Here you find calculated volume per atom, density and band gap for 7 crystals that contain aluminium. The method is PBEsol, and the program is the unnamed code.

```
crystal     structure  volume per atom (Å³)  density (g/cm³)  band gap (eV)
VAlNi2        Heusler                11.770            6.889            0.0
Ti2Al3Co3         R3m                13.851            5.297            0.0
Al2Ru            Cmcm                13.715            6.257            0.0
AlGa3As2P2        P-1                21.725            4.280            0.4
Mg2AlAuTe4      I-42m                31.305            5.191            1.1
YAlBN3           P3m1                11.124            4.198            1.6
GaAlN2           Cmmm                11.399            4.542            2.8
```

Compare the density and band gap columns. Mostly, where the density is higher, the band gap is smaller. The trend is not strict. For Mg2AlAuTe4 the density is 5.191 g/cm³, for AlGa3As2P2 it is 4.280 g/cm³. So Mg2AlAuTe4 has the higher density. But the band gap of Mg2AlAuTe4 (1.1 eV) is larger than that of AlGa3As2P2 (0.4 eV). For AlGa3As2P2 and YAlBN3, the density is close: 4.280 g/cm³ versus 4.198 g/cm³. The band gap is not close: 0.4 eV versus 1.6 eV. These calculations do not show whether all of these crystals can be made. Some exist only on paper.